Degree of spin polarisation near the Fermi level, maximum atomic spin moment and density of states near the Fermi level computed for crystals that contain nickel

The table lists 7 crystals that contain nickel with their degree of spin polarisation near the Fermi level, maximum atomic spin moment and density of states near the Fermi level. Every value comes from my AM05 calculations in VASP 6.6.1. The structures themselves come from an earlier relaxation with PBEsol.

```json
[
  {"crystal": "Fe2CoNi2", "structure": "R3m", "degree of spin polarisation (%)": 61, "max. spin moment of an atom (μB)": 2.43, "DOS within 0.2 eV of the Fermi level (states/eV per atom)": 1.13},
  {"crystal": "Fe3Ni4Pt", "structure": "R-3m", "degree of spin polarisation (%)": 67, "max. spin moment of an atom (μB)": 2.57, "DOS within 0.2 eV of the Fermi level (states/eV per atom)": 1.05},
  {"crystal": "Mn3FeNiPd3", "structure": "Imm2", "degree of spin polarisation (%)": 62, "max. spin moment of an atom (μB)": 3.66, "DOS within 0.2 eV of the Fermi level (states/eV per atom)": 0.84},
  {"crystal": "Fe4CoNi5", "structure": "P4/mmm", "degree of spin polarisation (%)": 43, "max. spin moment of an atom (μB)": 2.48, "DOS within 0.2 eV of the Fermi level (states/eV per atom)": 0.75},
  {"crystal": "FeCoNi2", "structure": "Pmma", "degree of spin polarisation (%)": 55, "max. spin moment of an atom (μB)": 2.68, "DOS within 0.2 eV of the Fermi level (states/eV per atom)": 0.73},
  {"crystal": "Al4CoNi3", "structure": "Im-3m", "degree of spin polarisation (%)": 16, "max. spin moment of an atom (μB)": 0.42, "DOS within 0.2 eV of the Fermi level (states/eV per atom)": 0.60},
  {"crystal": "FeNiB2", "structure": "Amm2", "degree of spin polarisation (%)": 2, "max. spin moment of an atom (μB)": 0.83, "DOS within 0.2 eV of the Fermi level (states/eV per atom)": 0.49}
]
```

The density of states near the Fermi level ranges from 0.49 states/eV per atom for FeNiB2 up to 1.13 states/eV per atom for Fe2CoNi2. There is a loose tendency for crystals with a higher density of states near the Fermi level to have a higher degree of spin polarisation near the Fermi level too. I'd point out Fe2CoNi2 and Fe3Ni4Pt as a counterexample. Fe2CoNi2 has a density of states near the Fermi level of 1.13 states/eV per atom and Fe3Ni4Pt one of 1.05 states/eV per atom, while their degrees of spin polarisation near the Fermi level are 61 % and 67 %, so the degree of spin polarisation near the Fermi level of Fe2CoNi2 is lower.